**Computed bulk modulus, band gap and volume per atom of crystals of space group Cmcm**

The table lists the bulk modulus, band gap and volume per atom of 7 crystals of space group Cmcm, calculated with r2SCAN+rVV10 in the unnamed plane-wave code. No calculation enters the mean atomic mass, which is fixed by the chemical formula.

| crystal | bulk modulus (GPa) | band gap (eV) | volume per atom (Å³) | mean atomic mass (u) |
|---|---|---|---|---|
| ZrTe5 | 24.6 | 0.0 | 34.0 | 121.5 |
| WSe3 | 39.0 | 0.0 | 24.5 | 105.2 |
| MoSe3 | 39.6 | 0.0 | 24.2 | 83.2 |
| Si | 85.9 | 0.7 | 21.6 | 28.1 |
| SnPbO3 | 105.7 | 2.5 | 13.9 | 74.8 |
| PbGeO3 | 123.1 | 1.7 | 12.1 | 65.6 |
| SiPbO3 | 138.8 | 0.9 | 11.0 | 56.7 |

For the 3 crystals that contain lead, the mean band gap is 1.7 eV. The remaining crystals average 0.2 eV. The band gap mostly decreases as the volume per atom increases. Compared with SiPbO3, SnPbO3 has a larger volume per atom (13.9 Å³ against 11.0 Å³) but a larger band gap (2.5 eV against 0.9 eV), contrary to the trend.